## Formation energy, density and volume per atom across crystals of three elements

Calculations with SevenNet-0 in SevenNet supplied the formation energy, density and volume per atom for the 9 crystals of three elements listed here. Mean atomic masses follow from the chemical formulas and are therefore not computed quantities.

| crystal | structure | mean atomic mass (u) | formation energy (eV/atom) | density (g/cm³) | volume per atom (Å³) |
|---|---|---|---|---|---|
| MgHfO3 | P4mm | 50.2 | -2.89 | 5.952 | 14.0 |
| KLiS2 | P6_3/mmc | 27.5 | -0.92 | 1.899 | 24.1 |
| GaAlN2 | R-3m | 31.2 | -0.69 | 5.795 | 8.9 |
| Zn3Pt3Sn2 | Pm | 127.3 | -0.44 | 11.138 | 19.0 |
| TaWSi4 | Pmma | 79.5 | -0.35 | 9.179 | 14.4 |
| MgAuPt4 | P-6 | 166.9 | -0.32 | 17.180 | 16.1 |
| AlCo3C | Pm-3m | 43.2 | -0.27 | 6.949 | 10.3 |
| In2Co3Bi2 | C2/m | 117.8 | 0.07 | 10.168 | 19.2 |
| CuAg2Mo2 | I4mm | 94.2 | 0.34 | 10.271 | 15.2 |

As a rule, though not without exceptions, the density rises with the mean atomic mass. The trend fails for MgHfO3 against AlCo3C: MgHfO3 leads in mean atomic mass (50.2 u against 43.2 u), but its density is lower (5.952 g/cm³ against 6.949 g/cm³). With a volume per atom of 14.0 Å³, against 10.3 Å³ for AlCo3C, the atoms of MgHfO3 are spread out enough to make it the less dense of the two, even though they are heavier.